Table of density and volume per atom for crystals of three elements

We computed the density and volume per atom of 11 crystals of three elements at the PET-OMat-S+D3(BJ) level in UPET, and the table gathers the values. The mean atomic mass in the table is not a calculated quantity. It follows directly from the chemical formula.

```
crystal  structure  mean atomic mass (u)  density (g/cm³)  volume per atom (Å³)
LiMnO2        Pmmn                 23.47              4.2                   9.4
MgZrO3      I4/mcm                 32.71              4.4                  12.5
WTeS           R3m                114.50              9.2                  20.6
Hf2P2S       P-3m1                 90.20              8.5                  17.5
W2Se3S        Pmm2                106.11              9.1                  19.4
NbAsP         C2/m                 66.27              6.5                  16.9
BaTiO3        Amm2                 46.64              5.9                  13.1
CdZnS2         R3m                 60.48              4.5                  22.2
GaAuCl4       C2/m                 68.08              4.8                  23.6
BeWO4        F-43m                 42.81              3.5                  20.5
MnPbI4        R-3m                128.29              5.9                  36.4
```

On the whole, the density rises with the mean atomic mass. The trend does not hold for MnPbI4 and Hf2P2S. Although the mean atomic mass of MnPbI4 is higher (128.29 u versus 90.20 u), its density (5.9 g/cm³) is lower than that of Hf2P2S (8.5 g/cm³). MnPbI4 has heavier atoms than Hf2P2S, yet it is less dense. The reason is the volume per atom, which is 36.4 Å³ for MnPbI4 and 17.5 Å³ for Hf2P2S. Averaged over the 4 crystals that contain sulfur, the density is 7.8 g/cm³. For the remaining crystals it is 5.0 g/cm³.